Listed below are the degree of spin polarisation near the Fermi level, density of states near the Fermi level and maximum atomic spin moment of 11 crystals of four elements, each of them calculated at the r2SCAN level with the unnamed code.

| crystal | structure | degree of spin polarisation (%) | DOS within 0.2 eV of the Fermi level (states/eV per atom) | max. spin moment of an atom (μB) |
|---|---|---|---|---|
| HfCdCu2O4 | P-3m1 | 16 | 0.358 | 0.045 |
| MgCdCu2O4 | Pm | 100 | 0.315 | 0.683 |
| SrMnPF | P4/nmm | 28 | 0.412 | 3.682 |
| Ba2NbFeO6 | P4/mmm | 52 | 0.141 | 3.801 |
| CoPdRu2Si2 | P-6m2 | 20 | 0.789 | 1.086 |
| K2IrMoO6 | P4/mmm | 14 | 0.236 | 0.419 |
| MnPbPF | P4/nmm | 13 | 0.441 | 3.246 |
| CuAgRhRu | F-43m | 54 | 0.814 | 1.964 |
| Ba2TiRuO6 | Fm-3m | 100 | 0.215 | 1.127 |
| MnCoIrGe | F-43m | 82 | 0.248 | 3.545 |
| Sr2RuSnO6 | P4/mmm | 92 | 0.192 | 1.144 |

For the crystals considered here, knowing the maximum atomic spin moment says little about the density of states near the Fermi level, as no consistent relation between them can be seen. Within this set, Ba2NbFeO6 has the largest maximum atomic spin moment, at 3.801 μB, whereas HfCdCu2O4 has the smallest maximum atomic spin moment, at 0.045 μB.